This entry collects maximum gap near the Fermi level and maximum atomic spin moment for 15 point defects in crystals that contain fluorine. None of the values is measured: I calculated all of them in VASP with PBE. Before these calculations I relaxed the crystal structures with a different method, PBEsol.

| crystal | crystal structure | defect | max. gap near the Fermi level (eV) | max. spin moment of an atom (μB) |
|---|---|---|---|---|
| LiF | rock salt | Li vacancy, cell of 31 atoms | 9.24 | 0.079 |
| AlF3 | ReO3 type | 25% Zn | 7.06 | 0.144 |
| RbBF4 | Cmcm | F vacancy (site 2 of 2), cell of 35 atoms | 5.11 | 0.303 |
| SrCaF4 | R-3m | In-doped, −1.5% biaxial strain in the (0001) plane, cell of 24 atoms | 3.88 | 0.493 |
| BaClF | P4/nmm | S-doped, cell of 24 atoms | 3.87 | 0.496 |
| GaF3 | R-3c | F vacancy, cell of 31 atoms | 3.81 | 0.154 |
| CsBrF4 | Immm | Cs vacancy, cell of 23 atoms | 3.47 | 0.120 |
| PbF2 | R-3m | 25% Bi, −3% biaxial strain in the (111) plane | 3.42 | 0.397 |
| AlTlF4 | I4/mcm | O-doped, cell of 24 atoms | 3.16 | 0.396 |
| LaOF | P4/nmm | La interstitial, cell of 25 atoms | 3.13 | 0.510 |
| K2Na3F5 | R-3m | H interstitial, cell of 31 atoms | 2.65 | 0.362 |
| PbBrF | P4/nmm | Te-doped, cell of 24 atoms | 1.66 | 0.367 |
| CsNiF3 | P6_3/mmc | Cs vacancy, cell of 29 atoms | 1.60 | 1.735 |
| KMnF3 | cubic perovskite | Fe-doped, cell of 40 atoms | 1.42 | 4.473 |
| K2PtF6 | P-3m1 | H interstitial, cell of 28 atoms | 1.03 | 0.657 |

The maximum atomic spin moment ranges from 0.079 μB for the Li vacancy in LiF to 4.473 μB for Fe-doped KMnF3. I see a general tendency for the maximum atomic spin moment to be smaller in crystals whose maximum gap near the Fermi level is larger. The tendency does not hold for S-doped BaClF and the H interstitial in K2Na3F5: with 3.87 eV the maximum gap near the Fermi level of S-doped BaClF is larger than the 2.65 eV of the H interstitial in K2Na3F5, while the maximum atomic spin moment of S-doped BaClF, 0.496 μB, is larger than that of the H interstitial in K2Na3F5, 0.362 μB. Another case that does not fit is the F vacancy in RbBF4 compared with the Cs vacancy in CsBrF4. With 5.11 eV against 3.47 eV, the F vacancy in RbBF4 has the larger maximum gap near the Fermi level, and still its maximum atomic spin moment of 0.303 μB is larger than the 0.120 μB I obtain for the Cs vacancy in CsBrF4. The 3 crystals that contain potassium have a mean maximum atomic spin moment of 1.831 μB. The others average 0.433 μB.